Here we have 13 tellurium-doped crystals. For each one the table gives the maximum gap near the Fermi level and change in volume per atom. These are calculated values, from r2SCAN runs in VASP.

| crystal | crystal structure | defect | max. gap near the Fermi level (eV) | change in volume (%) |
|---|---|---|---|---|
| AlGa2Sb2As | Imm2 | Te-doped, cell of 30 atoms | 0.49 | 1.001 |
| Be2SiGeAs4 | I-4 | Te-doped, cell of 32 atoms | 0.71 | 1.934 |
| ZnCdSeS | P3m1 | Te-doped, cell of 36 atoms | 1.19 | 2.097 |
| Al2GaAs3 | P3m1 | Te-doped, cell of 24 atoms | 1.46 | 2.768 |
| BP | wurtzite | Te-doped, cell of 36 atoms | 1.23 | 2.620 |
| SnPb2Se3 | P-3m1 | Te-doped, cell of 24 atoms | 0.24 | 1.492 |
| Mg3BN3 | P6_3/mmc | Te-doped, cell of 42 atoms | 0.72 | 3.151 |
| CsClO3 | R3m | Te-doped, cell of 35 atoms | 4.41 | 1.699 |
| Li4Zn4As3P | P-43m | Te-doped, cell of 24 atoms | 0.92 | 4.728 |
| Mg4AsBr3Cl2 | P-62m | Te-doped, cell of 30 atoms | 1.78 | 0.958 |
| Cd4Hg2Se5S | P3m1 | Te-doped, cell of 36 atoms | 0.23 | 1.074 |
| Cs2NaLaCl6 | Fm-3m | Te-doped, cell of 30 atoms | 3.31 | 2.921 |
| TiSn3S8 | R-3m | Te-doped, cell of 24 atoms | 0.37 | 2.996 |

For Te-doped Li4Zn4As3P the change in volume per atom is 4.728 %. No crystal in the table goes above that. For Te-doped Mg4AsBr3Cl2 it is 0.958 %, and none goes below. In this table, knowing the maximum gap near the Fermi level of a crystal tells you little about its change in volume per atom. The two are not clearly linked.